**Computed density and lattice parameter b across crystals of space group Pm**

None of the values below were measured. The density and lattice parameter b of these 16 crystals of space group Pm were calculated with Stillinger-Weber in LAMMPS.

```json
[
  {"crystal": "Zn3CdS4", "density (g/cm³)": 4.313, "b (Å)": 3.931},
  {"crystal": "Zn5Cd3S8", "density (g/cm³)": 4.425, "b (Å)": 3.967},
  {"crystal": "Zn6Cd2TeSeS6", "density (g/cm³)": 4.681, "b (Å)": 4.013},
  {"crystal": "Zn8TeSe3S4", "density (g/cm³)": 4.758, "b (Å)": 3.983},
  {"crystal": "ZnCd7TeSe3S4", "density (g/cm³)": 5.304, "b (Å)": 4.200},
  {"crystal": "ZnCd3TeSeS2", "density (g/cm³)": 5.325, "b (Å)": 4.184},
  {"crystal": "Zn3CdSe4", "density (g/cm³)": 5.420, "b (Å)": 4.084},
  {"crystal": "ZnCd2HgS4", "density (g/cm³)": 5.447, "b (Å)": 4.059},
  {"crystal": "Cd6TeSe3S2", "density (g/cm³)": 5.519, "b (Å)": 4.262},
  {"crystal": "Zn7HgSe8", "density (g/cm³)": 5.725, "b (Å)": 4.043},
  {"crystal": "Zn3CdTe4", "density (g/cm³)": 5.725, "b (Å)": 4.384},
  {"crystal": "Zn5HgTe6", "density (g/cm³)": 6.127, "b (Å)": 4.353},
  {"crystal": "ZnCdHg2S4", "density (g/cm³)": 6.210, "b (Å)": 4.063},
  {"crystal": "Zn2CdHgSe4", "density (g/cm³)": 6.263, "b (Å)": 4.147},
  {"crystal": "Cd3HgTe4", "density (g/cm³)": 6.416, "b (Å)": 4.578},
  {"crystal": "Cd3HgTe2Se2", "density (g/cm³)": 6.429, "b (Å)": 4.416}
]
```

Cd3HgTe2Se2 tops the list for density with 6.429 g/cm³, while Zn3CdS4 comes last with 4.313 g/cm³. Where the lattice parameter b is larger, the density is mostly higher too. ZnCd7TeSe3S4 and Zn7HgSe8 go against this tendency. ZnCd7TeSe3S4 has the larger lattice parameter b (4.200 Å against 4.043 Å), yet its density is lower than that of Zn7HgSe8: 5.304 g/cm³ compared with 5.725 g/cm³. Cd6TeSe3S2 and ZnCdHg2S4 break the pattern too: Cd6TeSe3S2 has the larger lattice parameter b of the two (4.262 Å against 4.063 Å), yet its density of 5.519 g/cm³ is lower than the 6.210 g/cm³ of ZnCdHg2S4. The density climbs steadily along Zn3CdS4 4.313 g/cm³, Zn3CdSe4 5.420 g/cm³, Zn3CdTe4 5.725 g/cm³, where one element is swapped for the next one down its group. Split the table in two. The 7 crystals that contain mercury average 6.088 g/cm³ in density, the remainder 5.052 g/cm³.